## Table of ionisation energy and electron affinity for sheets that contain gallium

The data set covers 10 sheets that contain gallium. For each crystal it gives ionisation energy and electron affinity, calculated with HSE06 using VASP 6.6.1. The crystal structures were relaxed with PBEsol before these calculations.

```
crystal,ionisation energy (eV),electron affinity (eV)
CrGaS2I2,6.263,4.7
ZnGa2O4,6.703,4.4
CrGaBr6,7.705,4.3
GaIn5Se6,6.250,4.3
GaIn3Te2Se2,6.072,4.0
Ga2In4TeSe5,5.964,3.9
ZnGa2Se4,5.300,3.8
Ga2Te2Se,5.048,3.8
ZnGa2S4,5.847,3.4
GaN,6.088,2.5
```

The electron affinity ranges from 2.5 eV for GaN to 4.7 eV for CrGaS2I2. The electron affinities mostly follow the ionisation energies. A crystal with a higher ionisation energy usually has a larger electron affinity.

GaN and ZnGa2Se4 are one exception to this. The ionisation energy of GaN is higher (6.088 eV against 5.300 eV). Its electron affinity is smaller (2.5 eV against 3.8 eV). CrGaBr6 and CrGaS2I2 likewise break the pattern. The ionisation energy is higher for CrGaBr6 (7.705 eV) than for CrGaS2I2 (6.263 eV). The electron affinity of CrGaBr6 (4.3 eV) is still smaller than that of CrGaS2I2 (4.7 eV). GaIn3Te2Se2 and GaN are close in ionisation energy (6.072 eV and 6.088 eV). They are far apart in electron affinity (4.0 eV and 2.5 eV).